The table lists the surface energy, electron affinity and band gap of 9 films that contain cadmium, calculated with r2SCAN in GPAW.

| crystal | crystal structure | film | surface energy (J/m²) | electron affinity (eV) | band gap (eV) |
|---|---|---|---|---|---|
| CdSnP2(110) | I-42d | 4.2 Å | 0.589 | 4.153 | 1.602 |
| Cd2SeS(11-20) | R-3m | 3.9 Å | 0.467 | 4.212 | 1.322 |
| CdBiS2Br(100) | C2/m | 19.9 Å | 0.392 | 4.154 | 1.093 |
| ZnCdSe2(11-20) | P3m1 | 6.2 Å | 0.337 | 3.740 | 2.353 |
| CdSe(10-10) | wurtzite | 14.9 Å | 0.329 | 4.533 | 1.422 |
| MgCdTe2(11-20) | P3m1 | 9.2 Å | 0.293 | 3.398 | 2.532 |
| ZnCdHgTe3(11-20) | P3m1 | 6.7 Å | 0.238 | 3.759 | 1.620 |
| CdPbTeS(11-20) | R3m | 6.3 Å | 0.209 | 3.077 | 2.173 |
| CdPbSeS(10-10) | P6_3mc | 7.1 Å | 0.171 | 3.567 | 1.952 |

- The electron affinity is largest for CdSe(10-10), at 4.533 eV, and smallest for CdPbTeS(11-20), at 3.077 eV.
- The band gap and the electron affinity tend to move in opposite directions: a larger band gap usually comes with a smaller electron affinity.
- CdSe(10-10) and CdBiS2Br(100) go against this tendency. CdSe(10-10) has the larger band gap (1.422 eV against 1.093 eV), yet its electron affinity is larger: 4.533 eV against 4.154 eV.
- The mean electron affinity is 3.411 eV among the 3 crystals that contain tellurium and 4.060 eV among the rest.